We calculated the densities for 9 crystals of space group Cmmm that contain silicon and collected the results in the table below. The method was PBEsol, and the program was Quantum ESPRESSO 7.5. We did not calculate the mean atomic mass. It came straight from the formula of each crystal.

| crystal | mean atomic mass (u) | density (g/cm³) |
|---|---|---|
| Si3CO8 | 19 | 4.131 |
| ZrSiGe2O8 | 33 | 5.545 |
| CoNi3Si8 | 38 | 4.975 |
| HfTi4Ta2VSi8 | 63 | 7.110 |
| HfTiSi2 | 71 | 7.514 |
| Ti3SiO8 | 25 | 4.275 |
| YRhRu2Si2 | 75 | 7.940 |
| ZrSi | 60 | 5.666 |
| Ba3SrSi8 | 60 | 4.215 |

The mean atomic mass and the density tended to move together. Crystals whose mean atomic mass was higher mostly had a density that was higher. The trend did not hold for every pair. Ba3SrSi8 had the higher mean atomic mass (60 u against 33 u), yet its density (4.215 g/cm³) was lower than that of ZrSiGe2O8 (5.545 g/cm³). We found that Ba3SrSi8 had both the heavier atoms and the lower density. The extra room its atoms took up accounted for this: the volume per atom was 23.78 Å³, compared with 9.80 Å³ for ZrSiGe2O8. Dividing mean atomic mass by volume per atom gives density, so the volume difference decided the result. The mean density was 4.650 g/cm³ for the 3 crystals that contain oxygen and 6.237 g/cm³ for all the others. The highest density in the table belonged to YRhRu2Si2, with 7.940 g/cm³, and the lowest to Si3CO8, with 4.131 g/cm³.